## Single layers, minimum direct gap and energy above the bulk

Calculated with r2SCAN+D3(BJ) in VASP, the minimum direct gap and energy above the bulk of 12 single layers are listed here.

| crystal | minimum direct gap (eV) | energy above the bulk (J/m²) |
|---|---|---|
| V2O5 | 2.771 | 0.493 |
| Sn4Se5S3 | 1.229 | 0.294 |
| Si3GeC2O4 | 2.864 | 0.435 |
| TiPtTe2Se2 | 0.809 | 0.426 |
| B4PN3 | 3.929 | 0.289 |
| Cu2WP2Cl2 | 0.943 | 0.361 |
| CuI | 2.636 | 0.292 |
| GaIn3Te4 | 1.764 | 0.241 |
| Ga4In2SeS5 | 2.486 | 0.264 |
| Hf3SnSe2S6 | 0.353 | 0.304 |
| GaInS2 | 2.543 | 0.264 |
| Bi4Sb2Te9 | 1.199 | 0.302 |

No clear link between energy above the bulk and minimum direct gap appears here. The largest minimum direct gap is that of B4PN3, at 3.929 eV, and the smallest is that of Hf3SnSe2S6, at 0.353 eV. Mean minimum direct gap: 1.219 eV for the 4 crystals that contain selenium, 2.331 eV for the others. With energy above the bulk 0.294 J/m² for Sn4Se5S3 and 0.289 J/m² for B4PN3, the two are close, yet their minimum direct gaps differ clearly: 1.229 eV against 3.929 eV.